## Computed lattice parameter a and density of crystals with the bcc structure

For 11 crystals with the bcc structure, lattice parameter a and density were computed with SevenNet-l3i5, using SevenNet, and are collected below.

```
crystal  a (Å)  density (g/cm³)
Ru        3.02           12.137
Nb        3.32            8.425
Na        4.19            1.040
Sr        4.69            2.819
Co        2.80            8.907
Al        3.22            2.685
Pd        3.15           11.294
Cr        2.85            7.437
Sb        3.80            7.368
Rb        5.78            1.468
Ti        3.25            4.627
```

There is a general tendency for a larger lattice parameter a to come with a lower density. Compared with Al, Sb has a larger lattice parameter a, 3.80 Å against 3.22 Å, and nevertheless a higher density, 7.368 g/cm³ against 2.685 g/cm³. The largest lattice parameter a in the table belongs to Rb (5.78 Å), the smallest lattice parameter a to Co (2.80 Å).